Calculated Grüneisen parameter and elastic constant C12 of crystals that contain selenium

This table gives Grüneisen parameter and elastic constant C12 for 11 crystals that contain selenium, all values calculated with PET-OMAD-S in UPET.

```
crystal             Grüneisen parameter at 300 K  C12 (GPa)
ZnHgSe2 (P-4m2)                            0.588       29.9
ZnHgSe2 (R3m)                              0.446       39.0
ZnCdSe2 (P3m1)                             0.718       43.2
CdSe (wurtzite)                            0.440       44.7
MgTiSe3 (R-3)                              1.459       44.9
In2Se3 (R-3c)                              1.230       58.1
ZnCu2SiSe4 (I-42m)                         0.861       59.2
Cu3PSe4 (P-43m)                            0.923       61.6
ZrSe (WC type)                             1.505       65.2
OsSe2 (Pa-3)                               1.704       76.7
HfSnSe (P4/nmm)                            1.839       95.3
```

The highest elastic constant C12, 95.3 GPa, belongs to HfSnSe, the lowest, 29.9 GPa, to ZnHgSe2 (P-4m2). In most cases the Grüneisen parameter is larger where the elastic constant C12 is higher. The tendency does not hold for CdSe and ZnHgSe2 (P-4m2): the elastic constant C12 of CdSe is higher (44.7 GPa against 29.9 GPa), while its Grüneisen parameter is smaller (0.440 against 0.588). The mean elastic constant C12 is 42.8 GPa for the 4 crystals that contain zinc and 63.8 GPa for the remainder. The elastic constant C12 of CdSe (44.7 GPa) is close to that of MgTiSe3 (44.9 GPa), while the Grüneisen parameter is 0.440 and 1.459 respectively.